The following data cover 6 point defects in crystals that contain selenium. For each, the table gives the gap between filled and empty levels and defect formation energy, calculated with PBE+D3(BJ) in GPAW.

| crystal | crystal structure | defect | gap between filled and empty levels (eV) | defect formation energy (eV) |
|---|---|---|---|---|
| WMo3Se8 | Pmm2 | W interstitial, cell of 25 atoms | 0.00 | 3.924 |
| WMo3Se2S6 | P3m1 | Mo vacancy (site 3 of 3), cell of 35 atoms | 0.00 | 5.729 |
| Sb2Te2Se | R-3m | Sb vacancy, cell of 34 atoms | 0.00 | 1.920 |
| ZrSe2 | CdI2 type | Se-on-Zr antisite, cell of 27 atoms | 0.23 | 0.870 |
| GaIn3Se2S2 | P3m1 | S-on-Se antisite (site 2 of 2), cell of 32 atoms | 0.53 | -0.312 |
| Ga4SeS3 | P3m1 | S-on-Se antisite, cell of 32 atoms | 1.35 | -0.409 |

Averaged over the 3 crystals that contain sulfur, the gap between filled and empty levels is 0.63 eV, compared with 0.08 eV for the rest. Broadly, the defect formation energy moves against the gap between filled and empty levels: a larger gap between filled and empty levels mostly goes with a lower defect formation energy.

Only neutral defects are included. Their energies are given for exchange of atoms with the pure elements.